Mean nearest-neighbour distance, density, minimum direct gap and formation energy across crystals of space group R-3m

This entry records mean nearest-neighbour distance, density, minimum direct gap and formation energy for 10 crystals of space group R-3m. None of the values are measured: each comes from a PBEsol calculation in VASP 6.6.1.

```
crystal      mean nearest-neighbour distance (Å)  density (g/cm³)  minimum direct gap (eV)  formation energy (eV/atom)
Y2In5N7                                    2.353            7.725                    0.840                     -0.4464
MgO                                        2.105            3.558                    4.047                     -2.7647
NaInF4                                     2.180            4.621                    4.311                     -2.6076
InTlS2                                     2.769            6.791                    1.019                     -0.5427
MgZnSe2                                    2.665            5.321                    0.621                     -0.8127
Li3AgH4                                    2.038            3.206                    1.068                     -0.2579
Sr2IN                                      2.833            5.016                    1.839                     -1.2590
K4NbBiCl12                                 2.668            2.746                    0.760                     -1.5573
Ba10Br4N5Cl                                2.940            5.249                    0.955                     -1.3222
Na2BrCl                                    2.856            2.803                    4.163                     -1.7510
```

For mean nearest-neighbour distance, the extremes are Ba10Br4N5Cl at 2.940 Å and Li3AgH4 at 2.038 Å, the former being the largest and the latter the smallest in the set. Minimum direct gap and mean nearest-neighbour distance do not appear to be connected in any clear way across these crystals.